**Crystals that contain fluorine, Debye temperature, band gap, static permittivity and shear modulus**

I ran LDA calculations in Quantum ESPRESSO 7.5 for 6 crystals that contain fluorine, and the table collects their Debye temperature, band gap, static permittivity and shear modulus.

| crystal | structure | elastic Debye temperature (K) | band gap (eV) | static relative permittivity | shear modulus (GPa) |
|---|---|---|---|---|---|
| RbF | rock salt | 240.6 | 5.67 | 6 | 16.57 |
| Ba3CdF8 | Pm-3m | 285.5 | 4.48 | 9 | 26.46 |
| BaCd3F8 | Pm-3m | 286.1 | 3.24 | 9 | 26.07 |
| BaHF | half-Heusler | 289.3 | 3.40 | 9 | 24.78 |
| CaF2 | fluorite | 531.6 | 7.36 | 7 | 47.51 |
| LiF | rock salt | 782.9 | 9.77 | 8 | 62.33 |

As a rule, the larger the band gap, the lower the static permittivity, although the trend is not strict. One case against the trend: for LiF the band gap is 9.77 eV and the static permittivity is 8, for RbF the band gap is 5.67 eV and the static permittivity is 6. The larger band gap here comes with the higher static permittivity. Of all entries, LiF has the largest band gap, at 9.77 eV, and BaCd3F8 has the smallest, at 3.24 eV. Of the entries, 3 contain barium. Their mean band gap is 3.71 eV, while the other crystals come to 7.60 eV.